**Shear modulus, density and bulk modulus for a set of crystals of space group C2/m**

Listed below are 8 crystals of space group C2/m with their shear modulus, density and bulk modulus. The values were calculated in the unnamed code at the PBEsol level.

| crystal | shear modulus (GPa) | density (g/cm³) | bulk modulus (GPa) |
|---|---|---|---|
| Cd5PbS6 | 34.1 | 6.47 | 78 |
| TaAlO4 | 82.1 | 6.39 | 193 |
| La2SeNF | 30.3 | 6.04 | 63 |
| Zr3TiNb2N6 | 162.6 | 7.46 | 290 |
| TaV2MoC4 | 208.6 | 9.15 | 330 |
| Mg2ZnCdO4 | 78.8 | 5.74 | 158 |
| Ta2WC3 | 226.3 | 15.06 | 360 |
| Co3Ni2Si10 | 82.6 | 5.05 | 187 |

The bulk modulus tended to follow the shear modulus. Crystals whose shear modulus was higher generally showed a higher bulk modulus. One counterexample was Co3Ni2Si10, whose shear modulus of 82.6 GPa was higher than that of TaAlO4, at 82.1 GPa. Its bulk modulus, 187 GPa, was nevertheless lower than the 193 GPa found for TaAlO4. The 3 crystals that contain tantalum had a mean bulk modulus of 294 GPa, the others one of 155 GPa. The calculated bulk modulus was highest for Ta2WC3 (360 GPa) and lowest for La2SeNF (63 GPa). Not all of the crystals here are known to be makeable. Calculations of this kind did not decide this, and some exist only on paper.